**The density of states near the Fermi level and defect formation energy of point defects in crystals that contain silicon**

The table lists the density of states near the Fermi level and defect formation energy of 9 point defects in crystals that contain silicon. All values were calculated with r2SCAN in GPAW.

| crystal | crystal structure | defect | DOS within 0.4 eV of the Fermi level (states/eV per atom) | defect formation energy (eV) |
|---|---|---|---|---|
| Cr3Si | Pm-3n | Cr-on-Si antisite, cell of 32 atoms | 0.72 | 2.7 |
| Ti2Ag2SiGe | Pmn2_1 | Ti vacancy (7-fold site), cell of 23 atoms | 0.63 | 1.7 |
| Pt4SiGe | C2/m | Pt-on-Ge antisite, cell of 24 atoms | 0.38 | 2.5 |
| NbSi2 | P6_222 | Nb vacancy, cell of 26 atoms | 0.31 | 4.2 |
| TiTa3Si8 | C222 | H interstitial, cell of 25 atoms | 0.27 | 1.1 |
| ZrCuSiP | P4/nmm | Zr vacancy, cell of 31 atoms | 0.26 | 5.0 |
| NbSi2C3 | P3m1 | Nb interstitial, cell of 25 atoms | 0.24 | 4.8 |
| W3MoSi8 | Cmmm | O interstitial, cell of 25 atoms | 0.14 | 1.7 |
| Si5GeC4 | Cm | C vacancy (site 4 of 4), cell of 29 atoms | 0.04 | 1.2 |

The density of states near the Fermi level of the Cr-on-Si antisite in Cr3Si is 0.72 states/eV per atom, the highest in the table. The density of states near the Fermi level of the C vacancy in Si5GeC4 is 0.04 states/eV per atom, the lowest. Knowing the density of states near the Fermi level of a crystal here says little about its defect formation energy.

All defects here carry no charge. The energies refer to exchange of atoms with the pure elements.